We calculated the volumes per atom of 10 crystals that contain cadmium with PBEsol+D3(BJ) as implemented in SIESTA, and the values are collected in the table. The mean atomic mass in the table was obtained from the chemical formula and was not a result of the calculations.

<table>
<tr><th>crystal</th><th>structure</th><th>volume per atom (Å³)</th><th>mean atomic mass (u)</th></tr>
<tr><td>CdH2O2</td><td>P-3m1</td><td>9.243</td><td>29</td></tr>
<tr><td>Mg2ZnCdO4</td><td>Cm</td><td>12.671</td><td>36</td></tr>
<tr><td>Mg2ZnCdS4</td><td>Cm</td><td>21.952</td><td>44</td></tr>
<tr><td>CdCu2SnS4</td><td>I-42m</td><td>20.280</td><td>61</td></tr>
<tr><td>Cd3BrCl3F2</td><td>Fmm2</td><td>26.552</td><td>62</td></tr>
<tr><td>Mg2ZnCdSe4</td><td>Cm</td><td>25.349</td><td>68</td></tr>
<tr><td>Cd2HgSeS2</td><td>Cm</td><td>25.012</td><td>95</td></tr>
<tr><td>MgCdTe2</td><td>P3m1</td><td>32.986</td><td>98</td></tr>
<tr><td>MgCd2Te3</td><td>Pm</td><td>33.279</td><td>105</td></tr>
<tr><td>Cd2Hg6SeS7</td><td>Cm</td><td>25.204</td><td>108</td></tr>
</table>

Of the crystals in the table, MgCd2Te3 had the largest volume per atom (33.279 Å³) and CdH2O2 the smallest volume per atom (9.243 Å³). Crystals with a larger volume per atom generally had a higher mean atomic mass, although the trend was not strict. The trend was broken by Cd3BrCl3F2 and Cd2HgSeS2: although the volume per atom was larger for Cd3BrCl3F2 (26.552 Å³) than for Cd2HgSeS2 (25.012 Å³), the mean atomic mass of Cd3BrCl3F2 was lower, at 62 u against 95 u. Moving down the group gave a continuous increase in the volume per atom (Mg2ZnCdO4 12.671 Å³, Mg2ZnCdS4 21.952 Å³, Mg2ZnCdSe4 25.349 Å³).

The calculations say nothing about whether each of these crystals can be prepared. Some have only been proposed in theory.